### Surface energy, band gap and mean nearest-neighbour distance computed for films with (100) faces that contain sulfur

What follows are calculated surface energy, band gap and mean nearest-neighbour distance for 8 films with (100) faces that contain sulfur. I did the calculations in VASP at the r2SCAN level.

```
crystal,crystal structure,film,surface energy (J/m²),band gap (eV),mean nearest-neighbour distance (Å)
Pb4TeSeS2(100),C2/m,21.1 Å,0.4,0.9,2.8830
CdPb2S3(100),Immm,6.0 Å,0.7,0.0,2.7827
CdBiS2Br(100),C2/m,19.9 Å,0.4,1.1,2.6181
BaZrS3(100),Pnma,10.6 Å,0.6,1.3,2.6053
ZrS2(100),Pca2_1,12.8 Å,1.0,1.5,2.4808
CdHgS2(100),Pmn2_1,4.2 Å,0.3,2.2,2.4607
ZrHfS4(100),I-4m2,5.1 Å,0.3,1.6,2.4149
Zn3TeSeS(100),Imm2,6.1 Å,0.4,2.0,2.3904
```

Where the band gap is larger, the mean nearest-neighbour distance is mostly smaller. Compare Pb4TeSeS2(100) with CdPb2S3(100). The band gap of Pb4TeSeS2(100) is 0.9 eV, that of CdPb2S3(100) 0.0 eV, but the mean nearest-neighbour distance of Pb4TeSeS2(100), 2.8830 Å, is larger than that of CdPb2S3(100), 2.7827 Å. Of all the crystals here, Pb4TeSeS2(100) has the largest mean nearest-neighbour distance, 2.8830 Å, and Zn3TeSeS(100) the smallest mean nearest-neighbour distance, 2.3904 Å.